### Computed effective electron mass and volume per atom, crystals that contain niobium

For 8 crystals that contain niobium, the table gives the effective electron mass and volume per atom as calculated with LDA in VASP.

```
crystal             electron mass (mₑ)  volume per atom (Å³)
LaNbPb2O6 (Pmm2)                 0.388                  16.4
NaTaNbCuO6 (R3)                  0.761                  11.0
SrLiZrNbO6 (F-43m)               0.461                  13.1
TaNbAg2O6 (R-3)                  0.440                  11.6
Nb3Ga3N8 (P-6)                   0.866                  14.1
Na2TaNbO6 (Amm2)                 2.027                  15.9
Nb3Al3N8 (P-6)                   0.826                  13.6
Li2TaNbO6 (C2/m)                 1.387                  11.4
```

Of all crystals in the table, LaNbPb2O6 has the largest volume per atom (16.4 Å³) and NaTaNbCuO6 the smallest (11.0 Å³). Across the table, volume per atom and effective electron mass vary without a clear pattern between them. TaNbAg2O6 and Li2TaNbO6 have nearly the same volume per atom (11.6 Å³ and 11.4 Å³), but clearly different effective electron masses (0.440 mₑ and 1.387 mₑ). For the 4 crystals that contain tantalum, the mean volume per atom is 12.5 Å³. For all others it is 14.3 Å³.